**Densities of states near the Fermi level of crystals of space group R-3m from calculation**

We calculate the densities of states near the Fermi level of 7 crystals of space group R-3m with PBE, using FLEUR MaX-R8.1, and collect the results in the table below. Before these calculations, another method, rev-vdW-DF2, relaxed the structures. The formula alone fixes the mean atomic mass, so this column does not come from the calculations.

<table>
<tr><th>crystal</th><th>mean atomic mass (u)</th><th>DOS within 0.2 eV of the Fermi level (states/eV per atom)</th></tr>
<tr><td>CrAlC</td><td>30.3</td><td>0.796</td></tr>
<tr><td>FeCl2</td><td>42.2</td><td>0.760</td></tr>
<tr><td>CrBC</td><td>24.9</td><td>0.681</td></tr>
<tr><td>CrPC</td><td>31.7</td><td>0.673</td></tr>
<tr><td>PtTe</td><td>161.3</td><td>0.485</td></tr>
<tr><td>Ga2GeTe4</td><td>103.2</td><td>0.398</td></tr>
<tr><td>WS2</td><td>82.7</td><td>0.347</td></tr>
</table>

As the density of states near the Fermi level rises, the mean atomic mass tends to fall. PtTe and WS2 go against the tendency. The density of states near the Fermi level of PtTe is higher (0.485 states/eV per atom, compared with 0.347 states/eV per atom), and still its mean atomic mass is higher: 161.3 u compared with 82.7 u. The density of states near the Fermi level ranges from 0.347 states/eV per atom for WS2 up to 0.796 states/eV per atom for CrAlC. The mean density of states near the Fermi level is 0.717 states/eV per atom for the 3 crystals that contain chromium and 0.497 states/eV per atom for the rest.